The elastic constant C11 and volume per atom of crystals that contain rubidium

Calculations with PET-MAD-S 1.6 in UPET gave the elastic constant C11 and volume per atom of 20 crystals that contain rubidium. These values are collected in the table.

\begin{tabular}{lrrr}
\hline
crystal & structure & C11 (GPa) & volume per atom (Å³) \\
\hline
RbAgS & P4/nmm & 51.18 & 25.6 \\
Rb4PCl & P-6m2 & 25.35 & 36.0 \\
RbYCdN2 & P-4m2 & 99.16 & 23.7 \\
RbIBr2 & P4/mmm & 12.12 & 57.1 \\
RbBr2Cl & P4/mmm & 17.90 & 43.2 \\
Rb4TaGaF12 & P-3m1 & 50.99 & 17.0 \\
RbYS2 & R-3m & 91.55 & 27.4 \\
Rb5AgSe3 & P-62m & 24.03 & 40.8 \\
RbLiAu2 & P4/mmm & 30.99 & 23.1 \\
Rb2LiRhF6 & P-3m1 & 54.59 & 15.3 \\
Cs2RbBiH6 & Fm-3m & 37.01 & 23.2 \\
Rb2AgPdF6 & I4/mmm & 86.96 & 16.2 \\
RbI3 & I4/mmm & 36.58 & 43.3 \\
Cs3RbLi2In2I12 & R3m & 26.97 & 41.2 \\
Rb2LiBiCl6 & P4/mmm & 61.97 & 30.5 \\
Rb2SI3Br3 & R3m & 22.92 & 36.2 \\
RbWP2F & P4/mmm & 441.93 & 19.8 \\
Rb5ICl4 & P4/mmm & 23.19 & 37.9 \\
Rb2CdI2Cl2 & I4/mmm & 35.31 & 36.3 \\
RbClF2 & R-3m & 33.92 & 19.0 \\
\hline
\end{tabular}

The elastic constant C11 ranges from 12.12 GPa for RbIBr2 to 441.93 GPa for RbWP2F. Where the elastic constant C11 is higher, the volume per atom is mostly smaller. Rb2LiBiCl6 is an exception. Its elastic constant C11 is higher than that of RbClF2, 61.97 GPa against 33.92 GPa. Yet its volume per atom is larger, 30.5 Å³ against 19.0 Å³. RbI3 and Rb2SI3Br3 form another exception. RbI3 has the higher elastic constant C11, 36.58 GPa against 22.92 GPa. Its volume per atom is nonetheless larger, 43.3 Å³ against 36.2 Å³. Cs2RbBiH6 and RbI3 have nearly the same elastic constant C11, 37.01 GPa and 36.58 GPa. Their volume per atom differs clearly, 23.2 Å³ against 43.3 Å³. Averaged over the 5 crystals that contain fluorine, the elastic constant C11 is 133.68 GPa. Averaged over the others, it is 39.75 GPa.